## Table of maximum shift of a host atom and defect formation energy for point defects in crystals that contain germanium

We consider 8 point defects in crystals that contain germanium. Their maximum shift of a host atom and defect formation energy were calculated with UPET at the PET-MAD-S 1.6 level and are listed below.

```
crystal   crystal structure                                                                                          defect  max. shift of a host atom (Å)  defect formation energy (eV)
Si9Ge                    Cm                                                               Li interstitial, cell of 31 atoms                            0.1                          −0.1
Si3Ge                  Amm2  Ge-on-Si antisite (next to 4 Si), +0.75% biaxial strain in the (11-20) plane, cell of 32 atoms                            0.0                          −0.1
SiGe9                   R3m                                               Si-on-Ge antisite (site 5 of 9), cell of 30 atoms                            0.0                           0.0
Ge7Pb                  Pmm2                                               Pb-on-Ge antisite (site 4 of 5), cell of 32 atoms                            0.2                           0.7
LaIrGe3                I4mm                                               Ir-on-Ge antisite (4-fold site), cell of 25 atoms                            0.2                           1.1
Pd6Si2Ge                 P3                                                                N interstitial, cell of 28 atoms                            0.4                           1.8
HfTi3Ge4               Pmmm                                            Ti vacancy (next to 8 Ge and 4 Ti), cell of 31 atoms                            0.1                           1.8
SiGe3                  P3m1                                                      Si vacancy (site 2 of 2), cell of 31 atoms                            0.4                           2.7
```

In general, a higher defect formation energy goes together with a larger maximum shift of a host atom. Not every pair follows this pattern. For the Ti vacancy in HfTi3Ge4 the defect formation energy is 1.8 eV and for the Pb-on-Ge antisite in Ge7Pb it is 0.7 eV, so the Ti vacancy in HfTi3Ge4 has the higher defect formation energy, yet the maximum shift of a host atom of the Ti vacancy in HfTi3Ge4, 0.1 Å, is smaller than the 0.2 Å of the Pb-on-Ge antisite in Ge7Pb.

Only neutral defects are treated, and the exchange of atoms is taken with respect to the pure elements.